Crystals of four elements: maximum zone-centre phonon frequency without LO shift, mean nearest-neighbour distance and effective hole mass

This table holds calculated values of the maximum zone-centre phonon frequency without LO shift, mean nearest-neighbour distance and effective hole mass for 15 crystals of four elements. The calculations were done in the unnamed plane-wave code at the PBE level. We should keep in mind that the mean atomic mass comes from the formula alone, not from the calculations.

| crystal | structure | mean atomic mass (u) | max. phonon at Γ, no LO shift (cm⁻¹) | mean nearest-neighbour distance (Å) | hole mass (mₑ) |
|---|---|---|---|---|---|
| Cs2LiPb3I9 | P-3m1 | 135.8 | 120.03 | 3.3958 | 0.17 |
| Cd6Te2SeS3 | P31m | 92.1 | 245.67 | 2.6294 | 0.17 |
| MgZn2CdTe4 | P-4m2 | 97.2 | 272.30 | 2.7290 | 0.22 |
| Zn6Te2SeS3 | P31m | 68.6 | 283.95 | 2.4257 | 0.27 |
| Al4SbAs2P | Cm | 51.3 | 399.74 | 2.4579 | 0.24 |
| YSc2In2N5 | R3m | 47.8 | 586.12 | 2.3119 | 0.43 |
| CaTiSeO2 | P3m1 | 39.8 | 598.06 | 2.1644 | 0.57 |
| YSc2GaN4 | R3m | 38.1 | 615.26 | 2.2571 | 0.66 |
| HfZnFe2O6 | R3 | 45.2 | 626.94 | 1.9712 | 2.05 |
| YSc2Ga3N6 | Cm | 39.3 | 639.95 | 2.0578 | 0.47 |
| Ba2SbPO6 | Fm-3m | 52.3 | 656.56 | 2.0508 | 1.06 |
| Lu2AlGaO6 | R3 | 54.3 | 659.54 | 1.9837 | 2.53 |
| Mg2GeSnO6 | R3 | 33.6 | 665.57 | 1.9771 | 1.92 |
| YScTa2O8 | C2 | 52.0 | 788.61 | 1.9627 | 2.09 |
| KScTi2O6 | P4/mmm | 27.6 | 808.80 | 2.0724 | 1.44 |

There is a general tendency for the mean nearest-neighbour distance to be smaller in crystals whose effective hole mass is larger. Compare YSc2GaN4 with YSc2Ga3N6. Although the effective hole mass of YSc2GaN4 (0.66 mₑ) is larger than that of YSc2Ga3N6 (0.47 mₑ), the mean nearest-neighbour distance of YSc2GaN4 (2.2571 Å) is larger than that of YSc2Ga3N6 (2.0578 Å). Averaged over the 7 crystals that contain oxygen, the effective hole mass is 1.67 mₑ, compared with 0.33 mₑ for the remaining crystals.